## Point defects in crystals that contain oxygen and their calculated distance to the site's neighbours and maximum gap near the Fermi level

Listed below are 11 point defects in crystals that contain oxygen together with their distance to the site's neighbours and maximum gap near the Fermi level. These quantities were computed at the HSE06 level, and the unnamed code was used for all calculations.

```json
[
  {"crystal": "BaMg2P2O8", "crystal structure": "R-3", "defect": "25% As", "mean distance to neighbours (Å)": 1.683, "max. gap near the Fermi level (eV)": 6.68},
  {"crystal": "LaVO4", "crystal structure": "P2_1/c", "defect": "Nb-doped, cell of 24 atoms", "mean distance to neighbours (Å)": 1.841, "max. gap near the Fermi level (eV)": 5.25},
  {"crystal": "MgSiO3", "crystal structure": "Cmcm", "defect": "Ge-doped, cell of 30 atoms", "mean distance to neighbours (Å)": 1.880, "max. gap near the Fermi level (eV)": 6.45},
  {"crystal": "Bi2SeO2", "crystal structure": "I4/mmm", "defect": "25% Ga", "mean distance to neighbours (Å)": 1.898, "max. gap near the Fermi level (eV)": 1.46},
  {"crystal": "GeO2", "crystal structure": "rutile", "defect": "12.5% Se", "mean distance to neighbours (Å)": 1.986, "max. gap near the Fermi level (eV)": 2.85},
  {"crystal": "BiFeO3", "crystal structure": "R3c", "defect": "Cu-doped, cell of 40 atoms", "mean distance to neighbours (Å)": 2.009, "max. gap near the Fermi level (eV)": 2.08},
  {"crystal": "YGaO3", "crystal structure": "P6_3cm", "defect": "Zn-doped, cell of 30 atoms", "mean distance to neighbours (Å)": 2.030, "max. gap near the Fermi level (eV)": 3.63},
  {"crystal": "Li2O", "crystal structure": "Pnma", "defect": "Ni-doped, cell of 48 atoms", "mean distance to neighbours (Å)": 2.169, "max. gap near the Fermi level (eV)": 4.24},
  {"crystal": "LiNbO3", "crystal structure": "R3c", "defect": "La-doped, cell of 40 atoms", "mean distance to neighbours (Å)": 2.342, "max. gap near the Fermi level (eV)": 2.18},
  {"crystal": "HfO2", "crystal structure": "P2_1/c", "defect": "As-doped, cell of 24 atoms", "mean distance to neighbours (Å)": 2.554, "max. gap near the Fermi level (eV)": 1.70},
  {"crystal": "BaO", "crystal structure": "NiAs type", "defect": "As-doped, cell of 48 atoms", "mean distance to neighbours (Å)": 3.075, "max. gap near the Fermi level (eV)": 1.34}
]
```

The maximum gap near the Fermi level ranges from 1.34 eV for As-doped BaO to 6.68 eV for BaMg2P2O8 with 25% As. On the whole, crystals with a larger distance to the site's neighbours are found to have a smaller maximum gap near the Fermi level. Contrary to this tendency, Ni-doped Li2O has a larger distance to the site's neighbours than Bi2SeO2 with 25% Ga (2.169 Å against 1.898 Å), while its maximum gap near the Fermi level is larger (4.24 eV against 1.46 eV). The distance to the site's neighbours of Ge-doped MgSiO3 and Bi2SeO2 with 25% Ga is almost the same (1.880 Å and 1.898 Å), but their maximum gap near the Fermi level differs clearly (6.45 eV and 1.46 eV).